The table lists the surface energy and mean nearest-neighbour distance of 13 films that contain indium, calculated with PET-OMat-S in UPET.

```
crystal            crystal structure    film  surface energy (J/m²)  mean nearest-neighbour distance (Å)
AlGaInN3(001)                   P2_1   9.8 Å                    1.8                                1.916
GaInO3(100)                     C2/m  19.1 Å                    0.4                                1.928
AlIn2N3(010)                    Imm2  15.2 Å                    1.5                                1.989
GaIn2N3(100)                  Cmc2_1  15.6 Å                    1.4                                2.032
Ga2In2AsN3(11-20)                R3m   8.9 Å                    0.7                                2.050
Sc4InN5(110)                  I4/mmm   9.0 Å                    1.0                                2.205
AlInP2(11-20)                    R3m   6.0 Å                    0.7                                2.404
GaIn2P3(010)                    Imm2  12.1 Å                    0.6                                2.457
AlGaInAs3(010)                  Imm2   4.2 Å                    0.5                                2.468
AlInSbAs(110)                 P222_1   4.4 Å                    0.4                                2.549
AlIn2As3(100)                  I-4m2   6.3 Å                    0.5                                2.579
GaIn2Sb2As(11-20)               P3m1   8.8 Å                    0.4                                2.681
InSnBi(100)                     I4mm   9.0 Å                    0.3                                3.215
```

In most of the table, where the surface energy is higher, the mean nearest-neighbour distance is smaller. The tendency does not hold for AlInP2(11-20) and GaInO3(100). The surface energy of AlInP2(11-20), 0.7 J/m², is higher than that of GaInO3(100), 0.4 J/m², but its mean nearest-neighbour distance, 2.404 Å, is larger than the 1.928 Å of GaInO3(100). Among the 5 crystals that contain nitrogen, the surface energy averages 1.3 J/m², and among the others it averages 0.5 J/m².